## Volume per atom, formation energy and density of states near the Fermi level for a set of crystals that contain tantalum

The table lists the volume per atom, formation energy and density of states near the Fermi level of 17 crystals that contain tantalum, calculated with PBEsol in VASP 6.6.1.

```
crystal           volume per atom (Å³)  formation energy (eV/atom)  DOS within 0.2 eV of the Fermi level (states/eV per atom)
TiTaVB3 (Imm2)                    10.9                     -0.4923                                                      0.287
TiTaMo2 (Imm2)                    15.9                     -0.1573                                                      0.853
TaNbP2 (P4/mmm)                   15.8                     -0.5877                                                      0.693
TaNbMo2 (Imm2)                    16.3                     -0.1483                                                      0.584
Hf3Ta3C2N (P3)                    14.4                     -0.8154                                                      0.629
ScTaInAs (Pmmn)                   20.3                     -0.2927                                                      0.511
Ta4MoC5 (R-3m)                    10.8                     -0.5168                                                      0.359
TaWMo3 (Cm)                       15.8                     -0.0759                                                      0.469
Ta2WC3 (P-3m1)                    10.7                     -0.3811                                                      0.368
Ti4TaN5 (Immm)                     9.6                     -1.7999                                                      0.427
TaCoIrSi2 (Cmme)                  13.6                     -0.5130                                                      0.488
HfTaNb2N4 (P2/m)                  10.7                     -1.3869                                                      0.383
Ta3Nb2P5 (Cm)                     15.5                     -1.0455                                                      0.162
Ta2W3 (C2/m)                      16.3                     -0.0727                                                      0.521
Ta3WC4 (Pm-3m)                    10.8                     -0.4383                                                      0.346
TaNbN2 (P4/mmm)                   10.5                     -1.1482                                                      0.395
Ta3W2N5 (Amm2)                    10.4                     -0.9399                                                      0.353
```

There is a general trend in the table. When the formation energy is higher, the volume per atom is in most cases larger as well. The trend does not hold for Ta2WC3 and Ta3Nb2P5. Although Ta2WC3 has the higher formation energy, -0.3811 eV/atom compared with -1.0455 eV/atom, its volume per atom of 10.7 Å³ is smaller than that of Ta3Nb2P5, 15.5 Å³. No crystal in the table has a volume per atom above that of ScTaInAs, which is 20.3 Å³, and none has one below that of Ti4TaN5, which is 9.6 Å³. If we take only the 5 crystals that contain nitrogen, the mean volume per atom is 11.1 Å³. The crystals outside this group give a mean of 14.4 Å³.